This table gives surface energy and mean nearest-neighbour distance for 7 films with (100) faces, all values calculated with PET-OMAD-S in UPET.

```
crystal,crystal structure,film,surface energy (J/m²),mean nearest-neighbour distance (Å)
In4CuAg(100),I422,6.8 Å,0.65,2.7210
Sr2AlPd2(100),Fdd2,7.7 Å,0.85,2.6972
Nb2AsP(100),Pmm2,5.1 Å,2.47,2.4937
BaIF(100),P4/nmm,9.2 Å,0.32,2.8649
InB2P3(100),Imm2,6.8 Å,1.00,2.0379
ZrSiS(100),P4/nmm,12.4 Å,1.73,2.5471
PtIrSiGe(100),Pmn2_1,5.4 Å,1.81,2.3812
```

Mean nearest-neighbour distance and surface energy tend to move in opposite directions, a larger mean nearest-neighbour distance mostly going with a lower surface energy. Although the mean nearest-neighbour distance of Nb2AsP(100) is larger than that of InB2P3(100) (2.4937 Å against 2.0379 Å), its surface energy is higher (2.47 J/m² against 1.00 J/m²). Of the crystals listed, BaIF(100) has the largest mean nearest-neighbour distance (2.8649 Å) and InB2P3(100) the smallest mean nearest-neighbour distance (2.0379 Å).